# The change in volume per atom and maximum gap near the Fermi level of iodine-doped crystals, as calculated

Here are 19 iodine-doped crystals with their change in volume per atom and maximum gap near the Fermi level, calculated with rev-vdW-DF2 using VASP.

| crystal | crystal structure | defect | change in volume (%) | max. gap near the Fermi level (eV) |
|---|---|---|---|---|
| PtS2 | CdI2 type | I-doped, cell of 27 atoms | 5.5 | 0.31 |
| Sn2SeS3 | P3m1 | I-doped, cell of 24 atoms | 4.7 | 0.43 |
| GeSb2Te3S | R3m | I-doped, cell of 28 atoms | 3.6 | 0.29 |
| WMo3S8 | Pmm2 | I-doped, cell of 24 atoms | 3.4 | 0.49 |
| ZrHfS4 | P-3m1 | I-doped, cell of 24 atoms | 3.3 | 0.80 |
| W2Te3S | P3m1 | I-doped, cell of 24 atoms | 3.2 | 0.45 |
| Mo4Se7S | R3m | I-doped, cell of 24 atoms | 2.1 | 0.57 |
| H6C6Br3N | P2_1/m | I-doped, cell of 32 atoms | 2.1 | 3.35 |
| WMoSe4 | Pmma | I-doped, cell of 24 atoms | 1.6 | 0.57 |
| ZrHf3Se5S3 | Cm | I-doped, cell of 24 atoms | 1.5 | 0.38 |
| Mo4Te5Se3 | Pm | I-doped, cell of 24 atoms | 0.8 | 0.58 |
| GeSnSe2 | Pmn2_1 | I-doped, cell of 32 atoms | 0.8 | 0.36 |
| ScSnSbTe4 | R3m | I-doped, cell of 28 atoms | 0.8 | 0.36 |
| MoTe2 | P6_3/mmc | I-doped, cell of 24 atoms | −0.2 | 0.58 |
| WMo3Te8 | P-6m2 | I-doped, cell of 36 atoms | −0.2 | 0.52 |
| W4TeSe6S | P3m1 | I-doped, cell of 48 atoms | −0.3 | 0.55 |
| W3MoTe2Se6 | Pmm2 | I-doped, cell of 24 atoms | −0.5 | 0.62 |
| WMoTe2Se2 | P3m1 | I-doped, cell of 24 atoms | −0.5 | 0.35 |
| Mo2TeSe2S | P3m1 | I-doped, cell of 24 atoms | −0.5 | 0.53 |

As far as this table goes, knowing the maximum gap near the Fermi level tells you little about the change in volume per atom. The 10 crystals that contain tellurium have a mean change in volume per atom of 0.6 %, and the others one of 2.8 %.